## Results for crystals that contain chlorine: bulk modulus, maximum atomic spin moment and elastic constant C11

For 13 crystals that contain chlorine, the bulk modulus, maximum atomic spin moment and elastic constant C11 were calculated with rVV10 using the unnamed code. The results are collected in the following table.

| crystal | bulk modulus (GPa) | max. spin moment of an atom (μB) | C11 (GPa) |
|---|---|---|---|
| TiGaCl6 (R3) | 20.6 | 0.628 | 52 |
| CuH12C4N20Cl2 (P4nc) | 22.8 | 0.637 | 35 |
| Co2CCl2 (P-3m1) | 60.9 | 0.791 | 155 |
| NiCl2 (R-3m) | 32.5 | 1.480 | 96 |
| NiIClO8 (R3) | 24.9 | 1.524 | 57 |
| Li2ReCl6 (R-3) | 25.0 | 1.772 | 36 |
| Na2ReCl6 (R-3) | 19.1 | 1.786 | 27 |
| VCl2 (CdI2 type) | 30.0 | 2.457 | 83 |
| TiCoCl6 (R3) | 20.6 | 2.466 | 49 |
| CoCl2 (CdI2 type) | 29.1 | 2.505 | 71 |
| CoCl2 (R-3m) | 29.1 | 2.505 | 70 |
| MnCl2 (R-3m) | 26.1 | 4.340 | 65 |
| MnCl2 (CdI2 type) | 26.0 | 4.373 | 66 |

Sorting the crystals by bulk modulus does not bring out any consistent trend in the maximum atomic spin moment.